The minimum direct gaps below were calculated for 10 crystals that contain phosphorus with HSE06@PBE, using GPAW 26.7.0. Before these calculations, each structure was relaxed with PBE. The mean atomic mass is derived from the formula alone.

```
crystal        structure  minimum direct gap (eV)  mean atomic mass (u)
Al3Ga3Sb3As2P       P31m                      0.7                    70
PH4F              P6_3mc                      7.4                     9
Zn2GeP2I2             C2                      1.6                    74
KLi2PS4            I-42m                      3.6                    27
Al3PN2            Cmc2_1                      3.6                    23
Mg3AsP              Cmme                      1.3                    36
GaInP2                Cm                      1.5                    62
RbPb2PBr2          P-6m2                      0.6                   115
AlGa4Sb3AsP           Cm                      0.8                    78
Al3As2P            I-4m2                      2.5                    44
```

- Of all entries, PH4F has the largest minimum direct gap (7.4 eV) and RbPb2PBr2 the smallest (0.6 eV).
- A larger minimum direct gap tends to go with a lower mean atomic mass.
- Against this tendency, the minimum direct gap of Zn2GeP2I2 exceeds that of Mg3AsP (1.6 eV against 1.3 eV), while its mean atomic mass is higher: 74 u against 36 u.
- The 3 entries that contain gallium average 1.0 eV in minimum direct gap, against 2.9 eV for all other entries.

Such calculations say nothing about whether every one of these crystals can be made, and some have been described only on paper.